For 15 crystals of space group P3m1 that contain nitrogen, the table lists formation energy, density, mean nearest-neighbour distance and density of states near the Fermi level as calculated at the r2SCAN+SOC level in the unnamed code.

| crystal | formation energy (eV/atom) | density (g/cm³) | mean nearest-neighbour distance (Å) | DOS within 0.2 eV of the Fermi level (states/eV per atom) |
|---|---|---|---|---|
| ZrHf2TaN4 | −1.6941 | 12.46 | 2.232 | 0.335 |
| ZrHf2VN4 | −1.5856 | 10.50 | 2.206 | 0.475 |
| ZrNb2CN2 | −1.1943 | 7.71 | 2.228 | 0.426 |
| Ti3VAl2N2 | −1.1891 | 4.54 | 2.232 | 0.525 |
| Ti3NbAl2N2 | −1.1877 | 4.96 | 2.274 | 0.443 |
| Ti3TaAl2N2 | −1.1746 | 6.37 | 2.273 | 0.408 |
| Ta2Nb2CN3 | −0.9798 | 11.33 | 2.226 | 0.490 |
| Ti3Al2RuN2 | −0.9241 | 5.18 | 2.242 | 0.613 |
| Nb2V2CN3 | −0.9225 | 7.18 | 2.123 | 0.507 |
| Ta2Nb2CN | −0.8112 | 11.57 | 2.179 | 0.378 |
| Ta2V2CN | −0.7861 | 11.14 | 2.077 | 0.423 |
| Nb2Mo2CN3 | −0.7266 | 8.53 | 2.177 | 0.264 |
| Nb2W2CN3 | −0.6951 | 11.95 | 2.172 | 0.258 |
| HfWN2 | −0.6948 | 12.37 | 2.005 | 0.206 |
| AlIn3PN3 | −0.2617 | 5.64 | 2.118 | 0.074 |

I see a general tendency for the mean nearest-neighbour distance to decrease as the formation energy increases. Ti3Al2RuN2 and ZrHf2VN4 go against this: Ti3Al2RuN2 has the higher formation energy of the two (−0.9241 eV/atom against −1.5856 eV/atom), yet its mean nearest-neighbour distance is larger (2.242 Å against 2.206 Å).